We calculated the density of states near the Fermi level and Fermi velocity of 11 crystals of the NiAs type with LDA in SIESTA, and the results are listed below. The structures used here come from an earlier relaxation with PBE. The mean atomic mass is not a result of the calculations. It follows directly from the formula.

| crystal | mean atomic mass (u) | DOS within 0.2 eV of the Fermi level (states/eV per atom) | mean Fermi velocity (×10⁵ m/s) |
|---|---|---|---|
| NiSb | 90 | 0.563 | 5.836 |
| FeTe | 92 | 1.098 | 2.650 |
| GaSn | 94 | 0.438 | 10.786 |
| AuSn | 158 | 0.332 | 11.445 |
| PtSn | 157 | 0.403 | 9.007 |
| PtSb | 158 | 0.482 | 7.482 |
| FeSb | 89 | 1.053 | 2.759 |
| CuSn | 91 | 0.329 | 11.251 |
| PdSb | 114 | 0.466 | 7.749 |
| IrSn | 155 | 0.423 | 7.054 |
| FeSe | 67 | 1.183 | 2.839 |

The Fermi velocity ranges from 2.650 ×10⁵ m/s for FeTe up to 11.445 ×10⁵ m/s for AuSn. As a rule of thumb, the density of states near the Fermi level tends to be lower where the Fermi velocity is higher. There are exceptions. Not all crystals follow this pattern. The Fermi velocity is higher for PdSb (7.749 ×10⁵ m/s) than for IrSn (7.054 ×10⁵ m/s), whereas the density of states near the Fermi level of PdSb (0.466 states/eV per atom) is higher than that of IrSn (0.423 states/eV per atom). If we split the table, the 3 crystals that contain iron come to a mean Fermi velocity of 2.749 ×10⁵ m/s, against 8.826 ×10⁵ m/s for all others. With only one element changing down its group, the Fermi velocity wanders up and down: NiSb 5.836 ×10⁵ m/s, PdSb 7.749 ×10⁵ m/s, PtSb 7.482 ×10⁵ m/s.